For this numerical experiment the band gaps of 14 crystals that contain yttrium were calculated with r2SCAN0, using VASP, and the results are collected in the following table. Before these calculations, the crystal structures had been relaxed with r2SCAN. The column giving the mean atomic mass is determined by the formula of each crystal rather than by the calculations.

| crystal | structure | band gap (eV) | mean atomic mass (u) |
|---|---|---|---|
| YSc2AlSi4O14 | C2 | 7.38 | 24.6 |
| YScSi2O7 | C2 | 7.87 | 27.5 |
| YAlBN3 | P3m1 | 3.68 | 28.1 |
| Y2Ti2O7 | C2/m | 6.72 | 35.0 |
| Y2CN2O2 | P-3m1 | 6.10 | 35.7 |
| LuYScAlO6 | R3 | 7.35 | 43.2 |
| Y6ScBN8 | P2/m | 2.28 | 43.8 |
| Y6ScGaN8 | P2/m | 2.31 | 47.5 |
| Y6ScInN8 | P2/m | 2.46 | 50.3 |
| YN | P6_3/mmc | 2.68 | 51.5 |
| Y3InN4 | R-3m | 2.87 | 54.7 |
| Li2YSbSe4 | P2/m | 2.44 | 67.6 |
| Li2YSbTe2Se2 | P2/m | 1.86 | 79.7 |
| Li2YSbTe4 | P2/m | 2.05 | 91.9 |

A general tendency emerges from the data, in that a smaller band gap is usually found in crystals with a higher mean atomic mass. One pair that departs from this trend is Y3InN4 and Y6ScBN8. Although the mean atomic mass of Y3InN4 is higher (54.7 u compared with 43.8 u), its band gap of 2.87 eV is larger than the 2.28 eV found for Y6ScBN8. Averaged over the 5 crystals that contain oxygen, the band gap comes to 7.08 eV, compared with 2.51 eV for the others. For LuYScAlO6 the mean atomic mass is 43.2 u and for Y6ScBN8 it is 43.8 u, so the two hardly differ, yet the band gap amounts to 7.35 eV in the first case and 2.28 eV in the second.